**Calculated formation energies of crystals of three elements**

For 11 crystals of three elements, the formation energies were calculated with PBE in CP2K 2026.2, and the results are collected in the following table. The mean atomic mass is included for comparison. It is obtained from the formula rather than from the calculations.

```
crystal    structure  mean atomic mass (u)  formation energy (eV/atom)
Ta3SiGe4       P-43m                 107.7                        0.90
Ga6Si2B        P-62m                  53.9                        0.34
Zn2NiHg       P4/mmm                  97.5                       -0.03
AgAuPd2         C2/m                 129.4                       -0.07
Al5Au4Sn3      P-42m                 106.6                       -0.28
Nb2VN3        Pmn2_1                  46.5                       -1.11
TiNb2N3         C2/m                  45.9                       -1.31
ZrGe3O8         P2/m                  36.4                       -1.92
Ti2Sn3O10       Cmmm                  40.8                       -2.02
Si2CO6            C2                  18.2                       -2.04
HfTiO4      P2_12_12                  48.4                       -3.29
```

The mean atomic mass and the formation energy are broadly related in the same sense, a higher mean atomic mass usually going with a higher formation energy. An exception is provided by HfTiO4 and ZrGe3O8. The mean atomic mass is higher for HfTiO4, at 48.4 u compared with 36.4 u, yet the formation energy of HfTiO4 is lower, at -3.29 eV/atom compared with -1.92 eV/atom. The mean formation energy is -2.32 eV/atom among the 4 crystals that contain oxygen and -0.22 eV/atom among the remaining ones.